Volume per atom and net spin moment per atom of crystals of four elements

The volume per atom and net spin moment per atom shown here for 8 crystals of four elements were not measured but calculated, with PBE as implemented in VASP. Unlike the other columns, the mean atomic mass was derived from the formula of each crystal rather than calculated.

\begin{tabular}{lrrrr}
\hline
crystal & structure & mean atomic mass (u) & volume per atom (Å³) & net moment per atom (μB) \\
\hline
V3Al2NiB & Fd-3m & 39.47 & 12.4 & 0.00 \\
HfTiVCo9 & R3m & 67.31 & 11.9 & 0.62 \\
CaBeCoGe2 & P4/nmm & 50.66 & 16.1 & 0.00 \\
Sc2CrRh5B2 & P4/mbm & 67.81 & 13.4 & 0.28 \\
Sr3VBi2Sb & Cmce & 121.93 & 36.2 & 0.29 \\
HfVNiSi4 & Cmcm & 57.21 & 14.2 & 0.07 \\
Sc4Fe3CoRh4 & P2/m & 68.16 & 15.4 & 0.65 \\
Ta2AlCo4Ag & Cmmm & 91.56 & 13.4 & 0.13 \\
\hline
\end{tabular}

A tendency was apparent for the mean atomic mass to be higher in crystals whose net spin moment per atom was larger. A comparison of HfTiVCo9 and Ta2AlCo4Ag gave a contrary result: HfTiVCo9 had a larger net spin moment per atom (0.62 μB, against 0.13 μB for Ta2AlCo4Ag), but its mean atomic mass was lower (67.31 u, against 91.56 u). A further exception was Sc4Fe3CoRh4, which had a larger net spin moment per atom than Sr3VBi2Sb (0.65 μB against 0.29 μB), yet its mean atomic mass of 68.16 u was lower than that of Sr3VBi2Sb, at 121.93 u.